For 9 crystals that contain zinc, we calculated elastic constant C44, density of states near the Fermi level and shear modulus with LDA in VASP. The results are in the table.

| crystal | C44 (GPa) | DOS within 0.2 eV of the Fermi level (states/eV per atom) | shear modulus (GPa) |
|---|---|---|---|
| Na2MgZn (P6_3/mmc) | 8 | 0.5 | 7.56 |
| Zn2Si (antifluorite) | 30 | 0.2 | 23.24 |
| LiZn (Fd-3m) | 58 | 0.3 | 33.73 |
| HfZn3 (Cu3Au type) | 86 | 0.6 | 53.61 |
| TiZn3 (Cu3Au type) | 90 | 0.7 | 54.08 |
| NbZn3 (Cu3Au type) | 105 | 0.3 | 85.45 |
| TiZnNi2 (Heusler) | 106 | 0.8 | 57.61 |
| MnZn2Ni (P4/mmm) | 131 | 0.7 | 54.88 |
| MnZn (CsCl type) | 132 | 0.7 | 47.23 |

The shear modulus and the elastic constant C44 mostly go together: a higher shear modulus usually means a higher elastic constant C44. NbZn3 is an exception. Its shear modulus is higher than that of MnZn (85.45 GPa against 47.23 GPa), but its elastic constant C44 is lower (105 GPa against 132 GPa). Across the table, the shear modulus ranges from 7.56 GPa for Na2MgZn to 85.45 GPa for NbZn3.